Calculations with SevenNet-0 in SevenNet 0.13.0 provided the maximum zone-centre phonon frequency without LO shift and shear modulus of the 9 crystals of space group C2/m collected in the following table.

| crystal | max. phonon at Γ, no LO shift (cm⁻¹) | shear modulus (GPa) |
|---|---|---|
| WMo2N3 | 705 | 134.9 |
| TaNbAl2Se8 | 366 | 25.4 |
| Ti3VO8 | 735 | 40.8 |
| HfTa5C6 | 635 | 128.6 |
| Mg5Cu2O7 | 484 | 52.6 |
| Ni2PdPt | 242 | 62.6 |
| Mg4Te2SeS | 253 | 25.2 |
| Ca2LuRuO6 | 709 | 57.3 |
| TaVSi4 | 333 | 64.0 |

- The shear modulus ranges from 25.2 GPa for Mg4Te2SeS to 134.9 GPa for WMo2N3.
- The shear modulus does not follow the maximum zone-centre phonon frequency without LO shift in any recognizable way across the crystals listed.
- Although the maximum zone-centre phonon frequency without LO shift of WMo2N3 (705 cm⁻¹) is close to that of Ca2LuRuO6 (709 cm⁻¹), the two crystals differ markedly in shear modulus: 134.9 GPa against 57.3 GPa.